### A survey of Young's modulus and Debye temperature in crystals that contain aluminium

Listed below are 6 crystals that contain aluminium together with their Young's modulus and Debye temperature, as calculated with MACE-MPA-0 in MACE. Unlike the other columns, the mean atomic mass is not calculated but read off from the formula.

```
crystal,Young's modulus (GPa),elastic Debye temperature (K),mean atomic mass (u)
Al3GaPt2 (Pn-3m),83.9,244.48,90.14
Al5CoPd3 (Imm2),126.3,367.16,57.01
AlGa3In4O12 (R3),197.8,505.06,44.37
CaZrAl2O6 (P4/mmm),314.5,802.60,28.13
AlNO4 (P3_221),111.7,599.90,17.50
AlCoAg (P3m1),100.9,308.17,64.59
```

Crystals with a higher Debye temperature mostly show a lower mean atomic mass, even if a few do not follow this pattern. A counterexample is provided by CaZrAl2O6 and AlNO4. With a Debye temperature of 802.60 K, CaZrAl2O6 lies above AlNO4 at 599.90 K, but its mean atomic mass, at 28.13 u, is higher than the 17.50 u found for AlNO4.